Table of density, volume per atom and minimum optical phonon frequency for crystals of three elements

For 11 crystals of three elements, the density, volume per atom and minimum optical phonon frequency were calculated at the PET-OMat-S level using UPET. The results are collected in the following table.

| crystal | structure | density (g/cm³) | volume per atom (Å³) | min. optical phonon at Γ (cm⁻¹) |
|---|---|---|---|---|
| Si7GeC6 | Imm2 | 3.494 | 11.6 | 116.91 |
| Co4NiSi10 | Immm | 4.960 | 12.8 | 101.09 |
| ZnCd7Se8 | P3m1 | 5.289 | 29.1 | 17.95 |
| In2SbAs | P3m1 | 5.342 | 33.1 | 33.34 |
| CsYCd8 | C2/m | 5.482 | 34.0 | 23.39 |
| La2FeO4 | I4/mmm | 6.773 | 13.9 | 29.45 |
| PdPtSi2 | Pm | 9.759 | 15.2 | 37.84 |
| ZrHfN2 | P4/mmm | 10.397 | 11.9 | 169.45 |
| Hf2NCl | P-6m2 | 11.345 | 14.9 | 75.27 |
| TiTa3N2 | P3m1 | 12.946 | 13.2 | 52.69 |
| TiTaW2 | Cmm2 | 14.751 | 16.8 | 67.71 |

Plotting the minimum optical phonon frequency against the density for these entries gives no recognizable trend. Of all entries, TiTaW2 has the highest density (14.751 g/cm³) and Si7GeC6 the lowest (3.494 g/cm³). The 3 crystals that contain nitrogen have a mean density of 11.563 g/cm³. The others have a mean of 6.981 g/cm³.